### Tellurium-doped crystals and their substitution energy and distance to the site's neighbours

Here are 7 tellurium-doped crystals. The columns show substitution energy and distance to the site's neighbours. These are calculated values. The method is PBEsol, and the program is VASP.

| crystal | crystal structure | defect | substitution energy (eV) | mean distance to neighbours (Å) |
|---|---|---|---|---|
| RbSr3AsSe2 | P4/mmm | Te-doped, cell of 28 atoms | -1.54 | 3.314 |
| Sb | R-3m | Te-doped, cell of 32 atoms | 0.20 | 3.155 |
| Cd3Hg3Se5S | P3m1 | Te-doped, cell of 36 atoms | 0.46 | 2.781 |
| MgCuAs | P4/nmm | Te-doped, cell of 24 atoms | 0.84 | 2.861 |
| AgI | wurtzite | Te-doped, cell of 36 atoms | 1.35 | 2.659 |
| LaRu2P2 | I4/mmm | Te-doped, cell of 25 atoms | 1.75 | 2.593 |
| InB2AsP2 | I-4m2 | Te-doped, cell of 30 atoms | 1.83 | 2.403 |

Te-doped InB2AsP2 has the highest substitution energy in the table, at 1.83 eV. Te-doped RbSr3AsSe2 has the lowest, at -1.54 eV. The distance to the site's neighbours and the substitution energy tend to move in opposite directions. A larger distance to the site's neighbours usually comes with a lower substitution energy. Te-doped MgCuAs and Te-doped Cd3Hg3Se5S break this trend. Te-doped MgCuAs has the larger distance to the site's neighbours of the two, 2.861 Å against 2.781 Å. Yet its substitution energy is higher: 0.84 eV against 0.46 eV.

All defects here carry no charge. Atoms are exchanged with the pure elements.